We calculated the distance to the site's neighbours, density of states near the Fermi level, substitution energy and change in volume per atom of 14 hafnium-doped crystals that contain silicon with r2SCAN, using VASP 6.6.1. The results are summarized in the table.

```
crystal      crystal structure                      defect  mean distance to neighbours (Å)  DOS within 0.4 eV of the Fermi level (states/eV per atom)  substitution energy (eV)  change in volume (%)
TaSiAs                  P4/nmm  Hf-doped, cell of 24 atoms                             2.72                                                        0.2                     −0.70                 1.034
ZrTiSi4                   Amm2  Hf-doped, cell of 30 atoms                             2.74                                                        0.2                      0.02                 1.360
TaSi2                   P6_422  Hf-doped, cell of 27 atoms                             2.73                                                        0.3                     −0.12                 1.042
Ta3SiGe5                    C2  Hf-doped, cell of 27 atoms                             2.81                                                        0.3                     −0.69                 0.881
Zr2PtIr3Si4              P-4m2  Hf-doped, cell of 30 atoms                             3.11                                                        0.4                      0.45                −0.213
YSi2                  I4_1/amd  Hf-doped, cell of 30 atoms                             3.00                                                        0.4                      1.63                −1.485
YIr2Si2                 P4/nmm  Hf-doped, cell of 30 atoms                             3.14                                                        0.4                      1.19                −1.048
YRu2Si2                 I4/mmm  Hf-doped, cell of 25 atoms                             3.18                                                        0.4                      1.10                −1.739
TiTaSi2                  P-6m2  Hf-doped, cell of 36 atoms                             2.84                                                        0.5                     −0.14                 0.638
Zr4Co7Si6                Im-3m  Hf-doped, cell of 34 atoms                             2.74                                                        0.5                     −0.02                −0.282
Zr3Ti2Si3             P6_3/mcm  Hf-doped, cell of 32 atoms                             2.77                                                        0.5                      0.22                 0.981
TiVSi2                    Cmmm  Hf-doped, cell of 32 atoms                             2.78                                                        0.6                      0.03                 2.485
Ti7Nb3Si6                P-62m  Hf-doped, cell of 32 atoms                             3.05                                                        0.7                     −0.17                 0.776
V3Si                     Pm-3n  Hf-doped, cell of 32 atoms                             2.80                                                        1.2                      1.14                 2.056
```

At 3.18 Å, the distance to the site's neighbours of Hf-doped YRu2Si2 is the largest in the set. At the other end is Hf-doped TaSiAs, with 2.72 Å. On the whole, the change in volume per atom and the distance to the site's neighbours move in opposite directions: a larger change in volume per atom mostly goes with a smaller distance to the site's neighbours. Compare Hf-doped Ta3SiGe5 with Hf-doped Zr4Co7Si6: the change in volume per atom is 0.881 % for Hf-doped Ta3SiGe5 and −0.282 % for Hf-doped Zr4Co7Si6, so Hf-doped Ta3SiGe5 has the larger change in volume per atom. Its distance to the site's neighbours, however, is larger, 2.81 Å against 2.74 Å. On average, the distance to the site's neighbours is 3.11 Å for the 3 crystals that contain yttrium, and 2.83 Å for the rest. Each defect is neutral, and its energy is computed for atoms exchanged with the pure elements.